Calculations with MACE-MPA-0 in MACE give the Young's modulus and minimum optical phonon frequency of the 13 crystals of space group Pm listed below.

<table>
<tr><th>crystal</th><th>Young's modulus (GPa)</th><th>min. optical phonon at Γ (cm⁻¹)</th></tr>
<tr><td>ZrTi3Si4</td><td>217.57</td><td>129.08</td></tr>
<tr><td>Ti4Ni4Si3Ge</td><td>211.60</td><td>109.01</td></tr>
<tr><td>NbCo3Ir3Mo</td><td>339.55</td><td>88.19</td></tr>
<tr><td>Hf3MoSi4</td><td>223.30</td><td>85.49</td></tr>
<tr><td>TiNi3Si3Ge</td><td>131.09</td><td>77.96</td></tr>
<tr><td>TiNiSiGe</td><td>123.94</td><td>71.67</td></tr>
<tr><td>Co2Cu3Ag</td><td>132.28</td><td>71.45</td></tr>
<tr><td>BaSrAl2As2</td><td>51.75</td><td>66.14</td></tr>
<tr><td>Hf2TiTaO8</td><td>147.22</td><td>65.07</td></tr>
<tr><td>Zn2CdCoO4</td><td>84.94</td><td>64.00</td></tr>
<tr><td>TaNb3P4</td><td>108.99</td><td>61.02</td></tr>
<tr><td>PdPt3TeSe3</td><td>52.32</td><td>33.55</td></tr>
<tr><td>Mg2In2HgPb</td><td>15.70</td><td>16.37</td></tr>
</table>

The Young's modulus ranges from 15.70 GPa for Mg2In2HgPb to 339.55 GPa for NbCo3Ir3Mo. The minimum optical phonon frequency and the Young's modulus tend to rise together: a higher minimum optical phonon frequency usually comes with a higher Young's modulus. Compare TiNiSiGe with Hf2TiTaO8: a higher minimum optical phonon frequency for TiNiSiGe (71.67 cm⁻¹ against 65.07 cm⁻¹) comes with a lower Young's modulus (123.94 GPa against 147.22 GPa).

Some of the crystals listed exist only on paper. The calculations do not tell which of them can be made.